Minimum direct gap and effective hole mass of crystals that contain germanium: calculated values

This table contains 8 crystals that contain germanium. Their minimum direct gap and effective hole mass were computed in VASP 6.6.1 with mBJ. All calculations were performed on structures previously relaxed with r2SCAN. It should be kept in mind that the mean atomic mass is given by the formula alone.

| crystal | minimum direct gap (eV) | hole mass (mₑ) | mean atomic mass (u) |
|---|---|---|---|
| Mg3ZnSi2Ge2N8 (P1) | 4.477 | 1.8 | 28.24 |
| HfSi2GeO8 (P-1) | 4.647 | 1.8 | 36.27 |
| ZrGe3O8 (C2/m) | 3.763 | 1.9 | 36.43 |
| Si5Ge2SnC4 (R3) | 1.173 | 0.4 | 37.70 |
| HfSiGe2O8 (Pmmm) | 3.390 | 2.2 | 39.99 |
| ZnGeP2 (I-42d) | 2.105 | 0.3 | 49.99 |
| Si10GeSn5 (P2) | 0.482 | 0.2 | 59.19 |
| Ag2GePbO4 (Ama2) | 2.396 | 2.5 | 69.95 |

Of all entries, HfSi2GeO8 has the largest minimum direct gap, at 4.647 eV, while Si10GeSn5 has the smallest, at 0.482 eV. A tendency is seen for the minimum direct gap to fall as the mean atomic mass rises: a higher mean atomic mass mostly goes with a smaller minimum direct gap. This tendency is not followed by Ag2GePbO4 and Si5Ge2SnC4. Although Ag2GePbO4 has the higher mean atomic mass (69.95 u, compared with 37.70 u for Si5Ge2SnC4), its minimum direct gap of 2.396 eV is larger than the 1.173 eV of Si5Ge2SnC4. A mean minimum direct gap of 3.549 eV is found for the 4 crystals that contain oxygen, compared with 2.059 eV for the rest.

These calculations do not establish that all of the crystals can be made. Some of them exist only on paper.